For 15 crystals that contain nickel I have computed the bulk modulus, Young's modulus and transverse speed of sound with PET-OMat-S, using UPET. The results are collected in the table below.

| crystal | structure | bulk modulus (GPa) | Young's modulus (GPa) | transverse speed of sound (km/s) |
|---|---|---|---|---|
| Al2NiAg | Heusler | 127.71 | 97 | 2.33 |
| Co4NiCu5 | Cm | 167.22 | 162 | 2.60 |
| NiCuRh | Imm2 | 186.80 | 185 | 2.62 |
| Mn2Ni3Pd2Pt | Pmm2 | 154.03 | 194 | 2.63 |
| NiPt3As8 | R-3 | 131.11 | 177 | 2.69 |
| NiCu2Ir2Ru3 | C222 | 241.24 | 266 | 2.71 |
| Ni3Ru2Si10 | Immm | 155.28 | 111 | 2.78 |
| MnCoNiPd | Pmmm | 133.87 | 194 | 2.89 |
| NiIrSi2 | Pmm2 | 201.38 | 224 | 2.93 |
| Mn2Ni5Pt | Pmmm | 174.51 | 235 | 2.97 |
| VCo2Ni2Mo | C2 | 220.08 | 218 | 3.02 |
| Fe2Co3Ni3 | P4mm | 171.46 | 222 | 3.14 |
| Ni2BC | C2/m | 216.35 | 191 | 3.16 |
| CoNiRu | Imm2 | 203.78 | 300 | 3.39 |
| NiRuSi2 | Pmc2_1 | 191.03 | 260 | 3.84 |

Looking down the table, I see that the crystals with a higher bulk modulus mostly show a higher Young's modulus too. Consider Ni2BC and Mn2Ni5Pt. The bulk modulus is 216.35 GPa for Ni2BC and 174.51 GPa for Mn2Ni5Pt, so Ni2BC has the higher bulk modulus. Its Young's modulus, however, is lower: 191 GPa, as against 235 GPa. Likewise, VCo2Ni2Mo has a higher bulk modulus than NiRuSi2, at 220.08 GPa against 191.03 GPa, while its Young's modulus of 218 GPa is nonetheless lower than the value of 260 GPa for NiRuSi2. The highest bulk modulus in the table belongs to NiCu2Ir2Ru3 and the lowest to Al2NiAg.